For 13 films that contain palladium I calculated the work function and density of states near the Fermi level with PBEsol, using SIESTA. The results are in the table. I used structures that had been relaxed beforehand with PBE.

| crystal | crystal structure | film | work function (eV) | DOS within 0.2 eV of the Fermi level (states/eV per atom) |
|---|---|---|---|---|
| Hf4CdPd(100) | C2/m | 11.8 Å | 3.43 | 1.4 |
| PdPtSi2(010) | Pmc2_1 | 18.2 Å | 4.76 | 0.4 |
| BaPd2BiSb(010) | Pmm2 | 17.1 Å | 3.54 | 0.6 |
| PdPtF6(11-20) | R-3 | 13.2 Å | 7.93 | 0.9 |
| Ba2PdO3(100) | Immm | 5.8 Å | 1.80 | 0.3 |
| Co2Ni2PdPt(001) | – | 13 Å, Pd at the surface | 4.72 | 1.3 |
| Ni3Pd2PtSi3(010) | Amm2 | 15.9 Å | 4.68 | 0.3 |
| FePd(11-20) | R-3m | 6.8 Å | 4.20 | 1.0 |
| NiPdSi(10-10) | P-62m | 10.7 Å | 4.67 | 0.3 |
| Mg4ZnPd(100) | C2/m | 15.1 Å | 2.58 | 0.3 |
| PdSi(100) | Pnma | 8.4 Å | 4.77 | 0.4 |
| NiPdSi2(001) | P2_1/m | 11.8 Å | 4.54 | 0.4 |
| Ni3Pd2(001) | Immm | 6.8 Å | 4.52 | 1.8 |

In terms of work function, PdPtF6(11-20) was at the top with 7.93 eV and Ba2PdO3(100) at the bottom with 1.80 eV. There was no clear trend between the work function and the density of states near the Fermi level in this set. Similar work function did not mean similar density of states near the Fermi level here: Co2Ni2PdPt(001) and NiPdSi(10-10) had 4.72 eV and 4.67 eV, but 1.3 states/eV per atom and 0.3 states/eV per atom.